Here we have 9 films with (001) faces. For each one, the electron affinity, ionisation energy and band gap were calculated with PBE0@PBE in GPAW 26.7.0. The structures were relaxed beforehand. That was done with PBEsol.

<table>
<tr><th>crystal</th><th>crystal structure</th><th>film</th><th>electron affinity (eV)</th><th>ionisation energy (eV)</th><th>band gap (eV)</th></tr>
<tr><td>BaSeS3(001)</td><td>P2_1/m</td><td>20.4 Å</td><td>3.296</td><td>5.9</td><td>2.6</td></tr>
<tr><td>Li3AgHN(001)</td><td>–</td><td>10 Å, Ag at the surface</td><td>3.154</td><td>5.9</td><td>2.8</td></tr>
<tr><td>SiGe(001)</td><td>C2/m</td><td>13.4 Å, H-capped</td><td>3.141</td><td>5.4</td><td>2.3</td></tr>
<tr><td>ZnP2(001)</td><td>–</td><td>14 Å, P at the surface</td><td>2.975</td><td>5.9</td><td>2.9</td></tr>
<tr><td>LiAgCl2(001)</td><td>–</td><td>11 Å, Li at the surface</td><td>2.547</td><td>6.8</td><td>4.3</td></tr>
<tr><td>Ba2PbO4(001)</td><td>I4/mmm</td><td>19.9 Å</td><td>2.331</td><td>5.5</td><td>3.1</td></tr>
<tr><td>HfSO(001)</td><td>P2_13</td><td>5.6 Å</td><td>2.263</td><td>6.7</td><td>4.5</td></tr>
<tr><td>NaPF6(001)</td><td>Fm-3m</td><td>7.8 Å</td><td>1.510</td><td>11.8</td><td>10.3</td></tr>
<tr><td>SnF2(001)</td><td>P4_12_12</td><td>8.2 Å</td><td>1.482</td><td>6.8</td><td>5.3</td></tr>
</table>

In the table, BaSeS3(001) has the largest electron affinity. That value is 3.296 eV. At the other end sits SnF2(001), with 1.482 eV. Put the electron affinity next to the band gap. Where the electron affinity is larger, the band gap is mostly smaller.

BaSeS3(001) and SiGe(001) break the pattern. The electron affinity of BaSeS3(001) is larger: 3.296 eV against 3.141 eV. But its band gap is larger: 2.6 eV against 2.3 eV. The electron affinity of NaPF6(001) is 1.510 eV. That of SnF2(001) is 1.482 eV, nearly the same. But their band gap values, 10.3 eV and 5.3 eV, are clearly apart.